**Calculated distance to the site's neighbours and change in volume per atom for point defects in crystals that contain iron**

What follows is a table of 10 point defects in crystals that contain iron. For each, the distance to the site's neighbours and change in volume per atom come from calculations with SevenNet-l3i5, carried out in SevenNet 0.13.0.

```
crystal,crystal structure,defect,mean distance to neighbours (Å),change in volume (%)
RbFe2As2,I4/mmm,"K-doped, cell of 25 atoms",3.79,-0.73
CaFe2As2,I4/mmm,"Ge-doped, cell of 25 atoms",2.33,-0.37
Fe2CoNi2,I4mm,10% Al,2.53,-0.13
Al2Fe6C,P4/mmm,"Co-doped, cell of 36 atoms",1.88,0.23
FeCoNiPt,P2/m,12.5% Zn,2.65,0.26
MnFeNi5Pt,Pmm2,"Au-doped, cell of 32 atoms",2.68,0.53
Fe5Co2Ni3,P2/m,10% Pt,2.54,0.75
Fe2CoNiB4,Pm,12.5% Cu,2.20,1.00
Fe2Ni5Pt,Cmmm,25% Ru,2.57,1.05
Fe,bcc,12.5% Hf,2.55,10.81
```

Knowing the distance to the site's neighbours of a crystal here tells us little about its change in volume per atom. The crystals Fe5Co2Ni3 with 10% Pt and Fe with 12.5% Hf have nearly the same distance to the site's neighbours, 2.54 Å and 2.55 Å, yet their change in volume per atom differs clearly: 0.75 % against 10.81 %. Of all the crystals in the table, Fe with 12.5% Hf has the largest change in volume per atom, at 10.81 %, and K-doped RbFe2As2 has the smallest, at -0.73 %.